Calculated density of states near the Fermi level and maximum zone-centre phonon frequency without LO shift for crystals of two elements

This memo covers 9 crystals of two elements. For each, density of states near the Fermi level and maximum zone-centre phonon frequency without LO shift were calculated with RPBE, using SIESTA.

| crystal | structure | DOS within 0.2 eV of the Fermi level (states/eV per atom) | max. phonon at Γ, no LO shift (cm⁻¹) |
|---|---|---|---|
| CoAg | WC type | 0.98 | 209 |
| FeCo | CsCl type | 0.61 | 184 |
| WSi2 | P4/mmm | 0.58 | 481 |
| IrO2 | rutile | 0.52 | 704 |
| RhW | P4/mmm | 0.50 | 178 |
| FeSi2 | P4/mmm | 0.38 | 539 |
| Ga2Au | antifluorite | 0.34 | 144 |
| SrAl4 | I4/mmm | 0.25 | 357 |
| RuSi | CsCl type | 0.13 | 216 |

The density of states near the Fermi level of CoAg is the highest in the set (0.98 states/eV per atom). The density of states near the Fermi level of RuSi is the lowest (0.13 states/eV per atom). In this table the maximum zone-centre phonon frequency without LO shift and the density of states near the Fermi level show no clear relation.